**Crystals that contain sulfur: band gaps**

Below are band gaps of 8 crystals that contain sulfur. We calculated them with VASP at the HSE06 level. We did not relax the structures again here. They had already been relaxed with PBE. The mean atomic mass is not a calculated result. It follows from the formula.

| crystal | structure | mean atomic mass (u) | band gap (eV) |
|---|---|---|---|
| Hg2SeS | P-4m2 | 128.05 | 0.0 |
| TaTeS | F-43m | 113.54 | 0.0 |
| GeSb2S4 | I-4m2 | 63.48 | 0.0 |
| K2SnAs2S6 | P-3 | 49.01 | 1.8 |
| Na3SI | Pm-3m | 45.59 | 3.5 |
| CdBi2S4 | I-42d | 94.09 | 1.5 |
| LiGaSeS | I2_12_12_1 | 46.92 | 3.4 |
| MgIn2S4 | spinel | 54.60 | 2.7 |

In this table, the mean atomic mass tends to drop as the band gap rises. An example against the trend: CdBi2S4 has a band gap of 1.5 eV, GeSb2S4 one of 0.0 eV. The mean atomic mass of CdBi2S4 is 94.09 u, which is higher than 63.48 u for GeSb2S4.